All values below come from PET-OMAD-S calculations in UPET 0.3.1 and give the longitudinal speed of sound, elastic constant C44 and transverse speed of sound of 14 crystals that contain molybdenum.

| crystal | longitudinal speed of sound (km/s) | C44 (GPa) | transverse speed of sound (km/s) |
|---|---|---|---|
| TiTaMo2 (P4/mmm) | 4.53 | 21.24 | 1.7 |
| Ta3MoSe6 (R3) | 4.67 | 111.26 | 2.6 |
| TiMo (CsCl type) | 4.86 | 9.84 | 1.5 |
| WMo (CsCl type) | 5.31 | 99.39 | 2.7 |
| NbVMo2 (F-43m) | 5.59 | 42.97 | 2.5 |
| TaMoSi (P-62m) | 5.78 | 130.31 | 3.2 |
| MoGe2 (I4/mmm) | 6.12 | 126.27 | 3.7 |
| TaVMoC2 (R3m) | 6.23 | 85.74 | 3.2 |
| TaWMoN3 (P3m1) | 6.25 | 122.20 | 3.3 |
| MoO3 (P4/nmm) | 6.77 | 40.01 | 4.0 |
| Ti3Mo3P4C2 (P-3m1) | 7.69 | 146.10 | 4.4 |
| TiMoCN (P4/mmm) | 7.86 | 115.49 | 4.4 |
| NbMo2CN2 (P-6m2) | 8.14 | 195.99 | 4.7 |
| Ti4MoN5 (R-3m) | 8.58 | 180.17 | 4.7 |

At the top in elastic constant C44 stands NbMo2CN2 with 195.99 GPa, at the bottom TiMo with 9.84 GPa. Across the table, transverse speeds of sound and elastic constants C44 mostly rise together. Compare MoO3 with Ta3MoSe6: the transverse speed of sound of MoO3 is higher at 4.0 km/s (against 2.6 km/s), but its elastic constant C44 of 40.01 GPa is lower than the 111.26 GPa of Ta3MoSe6.